**Band gap, ionisation energy and electron affinity of films with (11-20) faces that contain tellurium**

The table lists the band gap, ionisation energy and electron affinity of 10 films with (11-20) faces that contain tellurium, calculated with LDA in SIESTA. r2SCAN provides the relaxed crystal structures that these calculations start from.

```
crystal	crystal structure	film	band gap (eV)	ionisation energy (eV)	electron affinity (eV)
ZnCdTe2(11-20)	P3m1	11.0 Å	1.598	5.5	3.9
SnPb4TeS4(11-20)	R3m	4.2 Å	1.303	4.7	3.4
Pb2TeS(11-20)	R-3m	4.4 Å	1.410	4.9	3.5
MgZnCd3Te5(11-20)	R3m	9.0 Å	1.703	5.5	3.8
Zn2HgTe3(11-20)	P3m1	4.4 Å	2.149	5.6	3.4
CdHg2Te3(11-20)	P3m1	4.6 Å	1.740	5.4	3.7
MgHgTe2(11-20)	R3m	6.9 Å	1.501	5.4	3.9
MgZn2Cd2Te5(11-20)	R3m	6.7 Å	1.850	5.5	3.6
ZnCd4Te4Se(11-20)	R3m	6.7 Å	1.546	5.6	4.0
Ge4SnTe4Se(11-20)	R3m	8.4 Å	0.759	5.0	4.3
```

The smallest band gap belongs to Ge4SnTe4Se(11-20) (0.759 eV), the largest band gap to Zn2HgTe3(11-20) (2.149 eV). The ionisation energy and the band gap tend to rise together: a higher ionisation energy usually comes with a larger band gap. The tendency does not hold for ZnCd4Te4Se(11-20) and CdHg2Te3(11-20). Although ZnCd4Te4Se(11-20) has a higher ionisation energy (5.6 eV against 5.4 eV), its band gap is smaller than that of CdHg2Te3(11-20) (1.546 eV against 1.740 eV). Crystals that contain zinc, 5 in this table, reach a mean band gap of 1.769 eV, while the others average 1.343 eV.